# Calculated formation energy, density and mean nearest-neighbour distance of crystals that contain silicon

We calculated the formation energy, density and mean nearest-neighbour distance for 18 crystals that contain silicon and collected the results in the table below. The method was PBEsol, and the program was VASP 6.6.1. The mean atomic mass depended only on the formula, so it was not part of the calculated results.

| crystal | formation energy (eV/atom) | density (g/cm³) | mean atomic mass (u) | mean nearest-neighbour distance (Å) |
|---|---|---|---|---|
| Ir4SiGe3 (Pm) | -0.4270 | 13.957 | 126.86 | 2.46 |
| Nb3Pt4WSi4 (Pm) | -0.7383 | 12.640 | 112.93 | 2.45 |
| PdPt2RuSi2Ge2 (Pm) | -0.5987 | 11.023 | 99.89 | 2.43 |
| NbPtSi (half-Heusler) | -0.4246 | 9.992 | 105.36 | 2.57 |
| Hf2TiIrSi4 (Pm) | -0.6594 | 9.572 | 88.68 | 2.51 |
| La2HgSi2Pb (Imm2) | -0.4749 | 8.133 | 123.63 | 2.79 |
| SiGeSnPbO8 (P2) | -1.6910 | 7.278 | 46.22 | 1.88 |
| Si2Ge3SnN8 (Imm2) | -0.4267 | 6.040 | 36.06 | 1.91 |
| HfSiN2O (Cc) | -1.9493 | 5.529 | 50.12 | 1.73 |
| Zr2SiSnO8 (Pmmm) | -2.7230 | 5.511 | 38.10 | 1.96 |
| SiGe5Sn2 (R3m) | 0.0617 | 5.178 | 78.58 | 2.51 |
| ZrTi3Si4 (Pmc2_1) | -0.8736 | 4.725 | 43.40 | 2.50 |
| Li3La3Si4 (Amm2) | -0.2566 | 4.135 | 54.99 | 2.70 |
| ZrSi5Ge6 (Pmm2) | 0.1472 | 4.120 | 55.62 | 2.41 |
| NaAlSi2O6 (C2/c) | -2.8564 | 3.302 | 20.21 | 1.72 |
| Si7C9 (Pm) | 0.3949 | 3.167 | 19.04 | 1.77 |
| MgZnSi2S6 (P1) | -0.7882 | 2.635 | 33.82 | 2.15 |
| Si5C (P-6m2) | 0.2735 | 2.556 | 25.41 | 2.12 |

The largest mean nearest-neighbour distance in the table belonged to La2HgSi2Pb, with 2.79 Å, and the smallest to NaAlSi2O6, with 1.72 Å. The mean atomic mass and the mean nearest-neighbour distance tended to move together. Crystals whose mean atomic mass was higher mostly had a mean nearest-neighbour distance that was larger. The trend did not hold for every pair. Nb3Pt4WSi4 had the higher mean atomic mass (112.93 u against 54.99 u), yet its mean nearest-neighbour distance (2.45 Å) was smaller than that of Li3La3Si4 (2.70 Å).